### Band gap and effective hole mass of crystals that contain silicon

This entry lists 9 crystals that contain silicon together with their band gap and effective hole mass, which I obtained from revPBE calculations in SIESTA. The crystal structures were relaxed beforehand with PBEsol, not with the method used here. The mean atomic mass is determined by the formula and is not a computed result.

```
crystal      structure  mean atomic mass (u)  band gap (eV)  hole mass (mₑ)
ZrHf2Si3O12         P1                  40.2            4.9           2.442
Si3Ge3N8            Pm                  29.6            3.5           1.259
ScInSiGeO7          P1                  33.9            3.5           2.304
HfSi4GeN8        F-43m                  34.0            3.1           1.323
ZrSi4GeN8        F-43m                  27.7            3.0           1.422
ZrSi4GeN8           Pm                  27.7            2.6           1.291
Si6GeC7            R3m                  23.2            1.5           0.627
ZrSiC2          P6_3mc                  35.8            0.9           0.674
Si14GeSn          Amm2                  36.5            0.5           0.206
```

The effective hole mass ranges from 0.206 mₑ for Si14GeSn to 2.442 mₑ for ZrHf2Si3O12. On the whole, the band gap is larger where the effective hole mass is larger. An exception I find is ZrSi4GeN8 (F-43m), whose effective hole mass (1.422 mₑ) is larger than that of Si3Ge3N8 (1.259 mₑ) while its band gap (3.0 eV) is smaller than that of Si3Ge3N8 (3.5 eV). Band gaps calculated with revPBE are usually smaller than measured ones.